# Computed net spin moment per atom and density of states near the Fermi level for films with (100) faces

The table below lists the net spin moment per atom and density of states near the Fermi level of 10 films with (100) faces, all calculated with PBEsol in VASP 6.6.1.

| crystal | crystal structure | film | net moment per atom (μB) | DOS within 0.2 eV of the Fermi level (states/eV per atom) |
|---|---|---|---|---|
| Ni5Pd2(100) | C2/m | 4.0 Å | 0.6 | 2.13 |
| Ni4Pt(100) | C2/m | 3.6 Å | 0.6 | 2.03 |
| CoCu2(100) | C2/m | 6.1 Å | 0.5 | 1.13 |
| FeCo2Ni(100) | I-4m2 | 7.0 Å | 1.7 | 1.12 |
| FeCo4(100) | C2/m | 7.1 Å | 1.9 | 1.00 |
| Mn2As(100) | P4/nmm | 8.9 Å | 1.7 | 0.78 |
| VAl3(100) | I4/mmm | 5.6 Å | 0.1 | 0.69 |
| Fe2BiAs3(100) | – | 10 Å, Bi at the surface | 0.2 | 0.66 |
| MnCoGe2(100) | C2/m | 5.5 Å | 0.9 | 0.62 |
| SrMnCuAs2(100) | I-4m2 | 4.0 Å | 0.8 | 0.27 |

For these crystals, net spin moment per atom and density of states near the Fermi level do not follow each other in any clear way. For density of states near the Fermi level, the extremes are Ni5Pd2(100) (2.13 states/eV per atom), with the highest value, and SrMnCuAs2(100) (0.27 states/eV per atom), with the lowest value. On average, the density of states near the Fermi level is 1.76 states/eV per atom for the 3 crystals that contain nickel, and 0.74 states/eV per atom for the others.